### Effective electron mass and band gap, crystals that contain nitrogen

This table gives 6 crystals that contain nitrogen with their effective electron mass and band gap, calculated in VASP with r2SCAN+D3(BJ). Relaxation of the structures was done earlier, with r2SCAN. Mean atomic mass is taken from the formula alone.

```
crystal      structure  mean atomic mass (u)  electron mass (mₑ)  band gap (eV)
Hg2Ge2N3Cl3         R3                 69.48               0.136          0.569
Sn3N4           P6_3/m                 58.88               0.107          0.541
Sn3N4            I-43d                 58.88               0.096          0.554
MgGeN2             R3m                 31.24               0.160          0.663
GaInH6N2F6          Cm                 20.79               0.549          5.587
Si3N4            Fd-3m                 20.04               0.383          4.033
```

Of all entries, GaInH6N2F6 has the largest band gap, 5.587 eV, and Sn3N4 (P6_3/m) the smallest band gap, 0.541 eV. A larger band gap generally goes with a larger effective electron mass here, though not in every case. One exception: the band gap of Sn3N4 (I-43d) is larger than that of Sn3N4 (P6_3/m), 0.554 eV against 0.541 eV, yet its effective electron mass, 0.096 mₑ, is smaller than 0.107 mₑ.